# Computed formation energy and density of crystals of space group Cm

We calculated formation energy and density for 10 crystals of space group Cm. The runs used PBEsol in VASP 6.6.1. Results are in the table. The mean atomic mass is not a calculated result. It follows from the formula.

| crystal | formation energy (eV/atom) | mean atomic mass (u) | density (g/cm³) |
|---|---|---|---|
| NiPt6IrSi8 | -0.739 | 102.9 | 11.85 |
| NiPt3Si4 | -0.704 | 94.5 | 11.12 |
| Zn6Te5Se | -0.436 | 92.4 | 5.69 |
| In4BrN3Cl2 | -0.144 | 65.2 | 5.08 |
| Lu2AlGaS5O | -1.582 | 62.3 | 5.33 |
| Al3GaIn2As3N3 | -0.279 | 53.9 | 5.00 |
| ZnCdO2 | -1.223 | 52.4 | 6.27 |
| Ga2InN3 | -0.371 | 49.4 | 6.49 |
| FeCuSO | -0.550 | 41.9 | 5.44 |
| Nb3SbO10 | -2.349 | 40.0 | 4.73 |

In4BrN3Cl2 has the highest formation energy in the table, at -0.144 eV/atom. Nb3SbO10 has the lowest, at -2.349 eV/atom. In this table the mean atomic mass and the formation energy show no clear relation.